Here we have 14 crystals that contain silver. For each one, the Young's modulus and bulk modulus were calculated with EAM in LAMMPS 22 Jul 2025.

| crystal | Young's modulus (GPa) | bulk modulus (GPa) |
|---|---|---|
| Al6CuAg (P4/mmm) | 94 | 103.5 |
| Ag3Au (Cu3Au type) | 93 | 112.8 |
| Al2CoAg (R3m) | 112 | 114.4 |
| CoCu5AgPt (Pmm2) | 104 | 118.8 |
| Ag5Au4 (I4/mmm) | 90 | 121.7 |
| CoAg2 (I4/mmm) | 126 | 130.7 |
| Co2CuAg3 (P2/m) | 70 | 134.5 |
| CoAg (Fdd2) | 116 | 141.9 |
| Ag2Au2Pt (P2/c) | 100 | 150.2 |
| AgAu2Pd3 (Amm2) | 108 | 166.7 |
| AgAu2PdPt2 (Amm2) | 115 | 182.0 |
| AgAu2Pt3 (C2) | 123 | 217.8 |
| AgAuPt3 (P-1) | 138 | 227.4 |
| TaAg4W3 (Im-3m) | 215 | 252.0 |

- The bulk modulus and the Young's modulus tend to move together. A higher bulk modulus usually comes with a higher Young's modulus. There can be exceptions.
- Co2CuAg3 and Al2CoAg break the pattern. The bulk modulus of Co2CuAg3 is higher: 134.5 GPa against 114.4 GPa. But its Young's modulus is lower: 70 GPa against 112 GPa.
- Group the crystals. The 3 that contain copper have a mean bulk modulus of 118.9 GPa. The remaining ones have a mean of 165.2 GPa.